### Crystals of the CsCl type: density and lattice parameter a

The table lists the density and lattice parameter a of 9 crystals of the CsCl type, calculated with PBE+D3(BJ) in VASP. The mean atomic mass is not a result of the calculations. It follows directly from the chemical formula.

| crystal | density (g/cm³) | mean atomic mass (u) | a (Å) |
|---|---|---|---|
| ScPt | 11.5 | 120.02 | 3.2635 |
| TiSe | 6.7 | 63.42 | 3.1516 |
| NbTe | 9.5 | 110.25 | 3.3763 |
| ZnCu | 8.6 | 64.46 | 2.9158 |
| CuO | 7.4 | 39.77 | 2.6082 |
| TiFe | 6.9 | 51.86 | 2.9168 |
| CsBr | 4.4 | 106.41 | 4.3088 |
| RbBr | 4.0 | 82.69 | 4.1099 |
| HfPd | 13.3 | 142.46 | 3.2872 |

Crystals with a higher mean atomic mass mostly also have a larger lattice parameter a. ScPt has a higher mean atomic mass than RbBr (120.02 u against 82.69 u), but its lattice parameter a is smaller (3.2635 Å against 4.1099 Å).